Entries: 10 crystals of space group I-42d that contain arsenic. Columns: density and lattice parameter a, as calculated with SevenNet-0 in SevenNet. Only the mean atomic mass is not computed here. It is derived from the formula.

| crystal | mean atomic mass (u) | density (g/cm³) | a (Å) |
|---|---|---|---|
| GaBAs2 | 57.6 | 5.27 | 5.341 |
| ZnSiAs2 | 60.8 | 4.50 | 5.700 |
| GaAlAs2 | 61.6 | 4.33 | 5.741 |
| ZnGeAs2 | 72.0 | 5.08 | 5.759 |
| MgSiAs2 | 50.6 | 3.48 | 5.910 |
| GaInAs2 | 83.6 | 5.22 | 5.989 |
| CdSiAs2 | 72.6 | 4.82 | 6.010 |
| MgGeAs2 | 61.7 | 4.01 | 6.015 |
| CdGeAs2 | 83.7 | 5.26 | 6.089 |
| MgSnAs2 | 73.2 | 4.24 | 6.145 |

The lattice parameter a ranges from 5.341 Å for GaBAs2 to 6.145 Å for MgSnAs2. Crystals with a higher mean atomic mass mostly have a larger lattice parameter a. Not every pair follows this. For ZnSiAs2 the mean atomic mass is 60.8 u, for MgSiAs2 it is 50.6 u, yet the lattice parameter a of ZnSiAs2, at 5.700 Å, is smaller than the 5.910 Å of MgSiAs2. Of the entries, 3 contain gallium. Their lattice parameter a averages 5.690 Å, that of the others 5.947 Å.